**Niobium-doped crystals: change in volume per atom, substitution energy and distance to the site's neighbours**

Listed here are 9 niobium-doped crystals with their change in volume per atom, substitution energy and distance to the site's neighbours. I obtained every value from HSE06 calculations run in the unnamed plane-wave code.

| crystal | crystal structure | defect | change in volume (%) | substitution energy (eV) | mean distance to neighbours (Å) |
|---|---|---|---|---|---|
| VO2 | Pnma | Nb-doped, cell of 24 atoms | 3.74 | −1.23 | 1.983 |
| SiC | P6_3mc | Nb-doped, cell of 32 atoms | 2.68 | 3.63 | 2.041 |
| VIr | P4/mmm | Nb-doped, cell of 32 atoms | 1.21 | −0.21 | 2.752 |
| ZnGeAs2 | I-42d | Nb-doped, cell of 40 atoms | 0.72 | 0.83 | 2.502 |
| TiCr2 | cubic Laves | Nb-doped, cell of 24 atoms | 0.49 | −0.06 | 2.856 |
| BaTiS4 | C2/c | Nb-doped, cell of 48 atoms | 0.43 | 1.40 | 2.487 |
| Mo3Ge | Pm-3n | Nb-doped, cell of 32 atoms | 0.42 | −0.65 | 2.866 |
| Ti5Si3 | P6_3/mcm | Nb-doped, cell of 48 atoms | 0.34 | 0.07 | 2.618 |
| ScInCu | P6_3/mmc | Nb-doped, cell of 36 atoms | −1.28 | 1.21 | 3.031 |

Of all entries, Nb-doped ScInCu shows the largest distance to the site's neighbours (3.031 Å) and Nb-doped VO2 the smallest (1.983 Å). As a rule, a larger change in volume per atom goes with a smaller distance to the site's neighbours here, with some exceptions. Nb-doped VIr and Nb-doped BaTiS4 go against this: Nb-doped VIr has the larger change in volume per atom of the two (1.21 % against 0.43 %), yet its distance to the site's neighbours is larger (2.752 Å against 2.487 Å). Each defect is neutral, and its energy assumes that atoms are exchanged with the pure elements.